For 8 crystals of space group F-43m, the Grüneisen parameter, elastic constant C12, volume per atom and elastic constant C44 were calculated with PET-OMAD-S. The calculations were run in UPET, and the results are collected in the table below.

```
crystal   Grüneisen parameter at 300 K  C12 (GPa)  volume per atom (Å³)  C44 (GPa)
TiAlIrRu                           1.8     137.14                13.743     124.65
TiAlCuIr                           2.3     168.96                13.741      95.98
Li2AuGe                            1.8      64.15                14.466      64.41
Li2AlRh                            1.3      70.58                13.050      57.83
Li2ZnGe                            1.6      41.00                14.002      53.53
Li2CuSn                            1.6      47.12                14.954      52.11
Na2AuSn                            2.5      37.66                20.799      23.77
Na2LiPb                            1.6      16.63                24.790      14.13
```

Where the volume per atom is larger, the elastic constant C12 is mostly lower. TiAlIrRu and Li2AlRh run against this tendency. TiAlIrRu has the larger volume per atom (13.743 Å³ against 13.050 Å³), yet its elastic constant C12 is higher (137.14 GPa against 70.58 GPa).

The volume per atom ranges from 13.050 Å³ for Li2AlRh to 24.790 Å³ for Na2LiPb. The 3 crystals that contain aluminium have a mean volume per atom of 13.511 Å³. For the others, the mean is 17.802 Å³.